Band gaps of crystals of space group R-3c

For this table we took 17 crystals of space group R-3c and ran HSE06@PBE calculations in GPAW to get their band gaps. Before any of this, the crystal structures had been relaxed with r2SCAN. The mean atomic mass column came from the formulas, not from the calculations.

```
crystal    mean atomic mass (u)  band gap (eV)
InF3                         43           6.36
Cs6Br4O                     103           3.31
MgGeO3                       29           4.35
LaAlO3                       43           5.72
Li2Ta4O11                    54           5.28
ZnSiO3                       28           4.58
NaNO3                        17           5.21
K6Br4O                       52           3.25
Ba4PdO6                      68           2.90
SrCO3                        30           6.58
Rb6Br4O                      77           3.06
InBr3                        89           2.01
AlF3                         21          10.49
YAlO3                        33           7.00
Y2O3                         45           6.13
Lu2S3                        89           3.56
LuAsO3                       60           1.09
```

AlF3 stood out with the largest band gap of the set, 10.49 eV, and LuAsO3 with the smallest band gap, 1.09 eV. Crystals whose mean atomic mass was higher usually had a band gap that was smaller, with some exceptions. One exception was Cs6Br4O against LuAsO3. Cs6Br4O had the higher mean atomic mass (103 u against 60 u), yet its band gap was larger, 3.31 eV against 1.09 eV. For K6Br4O 3.25 eV, Rb6Br4O 3.06 eV, Cs6Br4O 3.31 eV, the band gap neither rose nor fell at every step as the element moved down its group.